Calculated with PBEsol in FLEUR MaX-R8.1, the Fermi velocity and density of states near the Fermi level of 9 crystals of the NiAs type are summarized in the following table. Structural relaxation had been carried out beforehand with PBE.

```
crystal  mean Fermi velocity (×10⁵ m/s)  DOS within 0.2 eV of the Fermi level (states/eV per atom)
BAs                              11.098                                                       0.32
MnSb                              4.040                                                       0.63
MnAs                              3.375                                                       0.69
TaP                               3.735                                                       0.36
FeSi                              3.593                                                       0.79
MnP                               3.170                                                       0.83
PtGe                              7.691                                                       0.46
GaAs                              8.567                                                       0.45
TiAs                              2.609                                                       0.85
```

Crystals with a higher density of states near the Fermi level tend to have a lower Fermi velocity. Exceptions do occur. PtGe has a higher density of states near the Fermi level than TaP (0.46 states/eV per atom against 0.36 states/eV per atom), yet its Fermi velocity is higher (7.691 ×10⁵ m/s against 3.735 ×10⁵ m/s). Averaged over the 3 crystals that contain manganese, the density of states near the Fermi level is 0.72 states/eV per atom. The remaining ones average 0.54 states/eV per atom.